# The minimum optical phonon frequency, density and maximum zone-centre phonon frequency without LO shift of crystals of space group Amm2

The table below gives the minimum optical phonon frequency, density and maximum zone-centre phonon frequency without LO shift of 9 crystals of space group Amm2. All values come from MACE-MPA-0+D3(BJ) calculations carried out in MACE 0.3.16.

```
crystal    min. optical phonon at Γ (cm⁻¹)  density (g/cm³)  max. phonon at Γ, no LO shift (cm⁻¹)
B3PN2                               -302.7              2.3                                  1555
KScTi2O6                             -28.5              3.8                                   814
KScZr2O6                              59.7              4.2                                   789
KYTi2O6                              -63.3              4.5                                   801
KScHf2O6                              82.6              6.5                                   802
BaTi2PbO6                             34.1              6.9                                   682
BaHf2SnO6                            -65.5              8.1                                   724
KHf2BiO6                              41.5              8.2                                   769
HfTiPb2O6                             17.4              9.0                                   708
```

Crystals with a higher maximum zone-centre phonon frequency without LO shift mostly have a lower density. One exception concerns KScHf2O6 and KScZr2O6: KScHf2O6 has the higher maximum zone-centre phonon frequency without LO shift, 802 cm⁻¹ compared with 789 cm⁻¹, but its density, 6.5 g/cm³, is higher than the 4.2 g/cm³ of KScZr2O6. We find no steady trend in the maximum zone-centre phonon frequency without LO shift when a single element moves down its group: KScTi2O6 814 cm⁻¹, KScZr2O6 789 cm⁻¹, KScHf2O6 802 cm⁻¹. B3PN2 shows the highest maximum zone-centre phonon frequency without LO shift in the table (1555 cm⁻¹), while BaTi2PbO6 shows the lowest (682 cm⁻¹). A minus sign in front of a phonon frequency marks it as imaginary. The structure that yields it does not remain stable in this form.